For this table we calculated the work function, density of states near the Fermi level and surface energy of 8 films with (11-20) faces that contain silicon, using PBE as implemented in VASP 6.6.1.

| crystal | crystal structure | film | work function (eV) | DOS within 0.2 eV of the Fermi level (states/eV per atom) | surface energy (J/m²) |
|---|---|---|---|---|---|
| Li2ZnSi3(11-20) | P3m1 | 6.1 Å | 4.38 | 0.37 | 0.760 |
| CaSi2(11-20) | CdI2 type | 5.8 Å | 4.01 | 0.51 | 0.803 |
| SnGeSiC(11-20) | R3m | 9.4 Å | 4.49 | 0.33 | 1.044 |
| Si2GeC(11-20) | R3m | 5.3 Å | 4.99 | 0.48 | 1.176 |
| CoNiSi3Ge(11-20) | R3m | 5.8 Å | 4.80 | 0.64 | 1.344 |
| CoIrSi4(11-20) | R-3m | 5.8 Å | 4.82 | 0.53 | 1.438 |
| NiPtSi(11-20) | P3m1 | 3.9 Å | 4.98 | 0.62 | 1.640 |
| CoNiPt2Si2(11-20) | R3m | 3.9 Å | 4.66 | 0.82 | 1.723 |

There is a general trend in the table for the surface energy to be higher where the density of states near the Fermi level is higher. One exception is Li2ZnSi3(11-20). Its density of states near the Fermi level is higher than that of SnGeSiC(11-20) (0.37 states/eV per atom against 0.33 states/eV per atom), yet its surface energy is lower (0.760 J/m² against 1.044 J/m²). If you sort by surface energy, CoNiPt2Si2(11-20) comes out on top with 1.723 J/m², while Li2ZnSi3(11-20) sits at the bottom with 0.760 J/m². Of the crystals in the table, 3 contain nickel. Their mean surface energy is 1.569 J/m², while the rest average 1.044 J/m².